## Crystals of space group P-31m that contain nitrogen: lattice parameter a, formation energy and density from calculation

This table reports the lattice parameter a, formation energy and density of 10 crystals of space group P-31m that contain nitrogen, calculated with PET-OMat-S using UPET 0.3.1. Mean atomic masses were obtained from the formulas and are not outputs of the calculations.

```
crystal,a (Å),mean atomic mass (u),formation energy (eV/atom),density (g/cm³)
HfW5N6,4.9535,98.48,-0.4757,15.6
Ta2N,5.3050,125.30,-0.9424,15.4
Mo2N,5.0827,68.64,-0.3170,9.3
Nb2N,5.3620,66.61,-0.8835,8.0
Fe2N,4.7185,41.90,-0.0823,7.5
Cr2N,4.7716,39.33,-0.4425,6.8
Zr3C2N,5.6971,51.95,-1.0774,6.8
V6PN2,5.0670,40.52,-0.7147,5.6
Zr4Al2CN,5.7039,55.61,-0.9322,5.4
Ti2N,5.1615,36.58,-1.3298,4.9
```

The lowest formation energy is found for Ti2N (-1.3298 eV/atom), the highest formation energy for Fe2N (-0.0823 eV/atom). Moving to entries with a higher formation energy, one usually finds that the lattice parameter a is smaller. Compared with Ti2N, Zr4Al2CN has a higher formation energy (-0.9322 eV/atom vs. -1.3298 eV/atom) and still a larger lattice parameter a (5.7039 Å vs. 5.1615 Å), contrary to the trend.